# The defect formation energy and maximum atomic spin moment of point defects in crystals that contain platinum from calculation

We calculated the defect formation energy and maximum atomic spin moment of 7 point defects in crystals that contain platinum with PBEsol in the unnamed code and list the results below.

```
crystal     crystal structure                                                                               defect  defect formation energy (eV)  max. spin moment of an atom (μB)
Sc2MnPt9               P4/mmm                                                     H interstitial, cell of 25 atoms                          0.22                               3.8
Mn2Ni3Pt3                P4mm                    Mn-on-Ni antisite (next to 4 Mn, 6 Ni and 2 Pt), cell of 32 atoms                          0.58                               3.4
MnGaPt               P6_3/mmc                                                  Mn-on-Ga antisite, cell of 36 atoms                          1.66                               3.4
Mn2Ni5Pt               P4/mmm                           Ni vacancy (next to 4 Mn, 6 Ni and 2 Pt), cell of 31 atoms                          1.96                               3.2
FeNi6Pt                 Fm-3m                                                  Ni-on-Pt antisite, cell of 32 atoms                          0.32                               3.0
FeNi4Pd2Pt               Pmm2  Ni vacancy (site 2 of 4), −0.5% biaxial strain in the (010) plane, cell of 31 atoms                          1.49                               2.9
CdPtF6                    R-3                                                     F interstitial, cell of 33 atoms                          0.39                               0.1
```

Among these crystals, the defect formation energy is highest for the Ni vacancy in Mn2Ni5Pt (1.96 eV) and lowest for the H interstitial in Sc2MnPt9 (0.22 eV). The defect formation energy and the maximum atomic spin moment show no clear relation in this table.